This table lists the volume per atom, density and formation energy of 9 crystals of space group Amm2 that contain gold. The values were calculated with PW91 in SIESTA. The mean atomic mass column was not calculated. It comes from the formula of each crystal.

| crystal | volume per atom (Å³) | mean atomic mass (u) | density (g/cm³) | formation energy (eV/atom) |
|---|---|---|---|---|
| Ni2AuSn | 15.53 | 108.27 | 11.6 | 0.043 |
| Cu2AuSn | 16.77 | 110.69 | 11.0 | 0.044 |
| Ag2AuSn | 19.82 | 132.85 | 11.1 | -0.040 |
| Na4Au2CS | 20.33 | 66.25 | 5.4 | -0.178 |
| Na4Au2SeC | 21.22 | 72.11 | 5.6 | -0.159 |
| LaNbCoAu | 21.22 | 121.93 | 9.5 | 0.002 |
| LaHfCoAu | 21.23 | 143.33 | 11.2 | -0.269 |
| LaZrCoAu | 21.52 | 121.51 | 9.4 | -0.286 |
| Na4Au2TeC | 24.61 | 78.19 | 5.3 | -0.081 |

When the mean atomic mass is higher, the density is usually higher too. Comparing LaNbCoAu and Ni2AuSn shows an exception. The mean atomic mass is higher for LaNbCoAu (121.93 u) than for Ni2AuSn (108.27 u). The density, however, is lower for LaNbCoAu (9.5 g/cm³) than for Ni2AuSn (11.6 g/cm³).

Density is the mean atomic mass over the volume per atom. For LaNbCoAu, the mean atomic mass is higher than for Ni2AuSn. However, each atom of LaNbCoAu occupies 21.22 Å³, while each atom of Ni2AuSn occupies only 15.53 Å³. This extra room makes LaNbCoAu the less dense of the two. The 3 crystals that contain carbon have a mean density of 5.4 g/cm³. The other crystals have a mean density of 10.6 g/cm³. Of all crystals in the table, Ni2AuSn has the highest density, at 11.6 g/cm³. Na4Au2TeC has the lowest density, at 5.3 g/cm³.